Calculated bulk modulus, volume per atom, density and lattice parameter c of crystals of the CdI2 type

The table below gives the bulk modulus, volume per atom, density and lattice parameter c of 9 crystals of the CdI2 type. All values were calculated with rev-vdW-DF2 in CP2K.

| crystal | bulk modulus (GPa) | volume per atom (Å³) | density (g/cm³) | c (Å) |
|---|---|---|---|---|
| HfO2 | 78.2 | 13.51 | 8.62 | 4.508 |
| ZrO2 | 46.9 | 14.41 | 4.73 | 4.635 |
| PtAs2 | 86.0 | 19.09 | 10.00 | 4.989 |
| TiS2 | 44.6 | 18.82 | 3.29 | 5.668 |
| SnS2 | 37.6 | 23.18 | 4.37 | 5.735 |
| NbS2 | 49.9 | 19.24 | 4.52 | 5.883 |
| TiSe2 | 37.1 | 21.76 | 5.24 | 6.039 |
| TaSe2 | 42.2 | 22.24 | 8.43 | 6.320 |
| WSe2 | 45.2 | 20.96 | 9.03 | 6.612 |

No crystal in the table exceeds the volume per atom of SnS2, which is 23.18 Å³, and none falls below that of HfO2, which is 13.51 Å³. If one sorts the crystals by volume per atom, the lattice parameter c mostly increases along with it: a larger volume per atom tends to come with a larger lattice parameter c. Compare SnS2 with WSe2. The volume per atom of SnS2 is larger (23.18 Å³ against 20.96 Å³), while its lattice parameter c is smaller (5.735 Å against 6.612 Å), contrary to the tendency. If we separate the 3 crystals that contain selenium from the rest, their mean volume per atom is 21.65 Å³, against 18.04 Å³ for the rest.